The following 7 crystals that contain tellurium were calculated with PBE. The program was VASP. The table shows their densities of states near the Fermi level. Unlike the other columns, the mean atomic mass requires no calculation. The formula determines it.

| crystal | structure | mean atomic mass (u) | DOS within 0.2 eV of the Fermi level (states/eV per atom) |
|---|---|---|---|
| Zn3Te2S | P-3m1 | 80.57 | 0.3 |
| Cd2TeSe | P4/mmm | 107.85 | 0.3 |
| Ta2Te5 | I4/mmm | 142.84 | 0.7 |
| GaGeBiTe4 | I-4m2 | 123.10 | 0.6 |
| In2Te2S | Cm | 103.38 | 0.1 |
| TlCu2Te2 | I4/mmm | 117.33 | 0.3 |
| TaAsTe4 | Cmmm | 127.71 | 0.4 |

The density of states near the Fermi level and the mean atomic mass tend to rise together. Where the density of states near the Fermi level is higher, the mean atomic mass is mostly higher too. Compare Zn3Te2S and In2Te2S. The density of states near the Fermi level of Zn3Te2S is higher, at 0.3 states/eV per atom against 0.1 states/eV per atom. Yet its mean atomic mass is lower: 80.57 u against 103.38 u.